Here 17 crystals with the rock-salt structure are listed with transverse speed of sound and mean nearest-neighbour distance. These values were calculated in VASP with SCAN.

| crystal | transverse speed of sound (km/s) | mean nearest-neighbour distance (Å) |
|---|---|---|
| ZrN | 4.631 | 2.29 |
| NaI | 1.624 | 3.21 |
| VC | 6.513 | 2.07 |
| CsI | 1.135 | 3.88 |
| SnSe | 2.300 | 3.00 |
| ZrC | 5.109 | 2.35 |
| LiF | 4.721 | 1.99 |
| PbTe | 1.820 | 3.25 |
| SnTe | 2.148 | 3.17 |
| KI | 1.485 | 3.53 |
| InN | 3.631 | 2.33 |
| TaC | 3.981 | 2.22 |
| CsF | 1.560 | 2.99 |
| PbSe | 1.916 | 3.07 |
| TaN | 2.677 | 2.19 |
| RbF | 1.930 | 2.81 |
| HfN | 3.459 | 2.25 |

The transverse speed of sound is highest for VC (6.513 km/s). It is lowest for CsI (1.135 km/s). The table shows a tendency. As the mean nearest-neighbour distance grows, the transverse speed of sound mostly falls. Compare ZrC with TaN. The mean nearest-neighbour distance of ZrC is larger: 2.35 Å against 2.19 Å. The transverse speed of sound of ZrC is higher: 5.109 km/s against 2.677 km/s.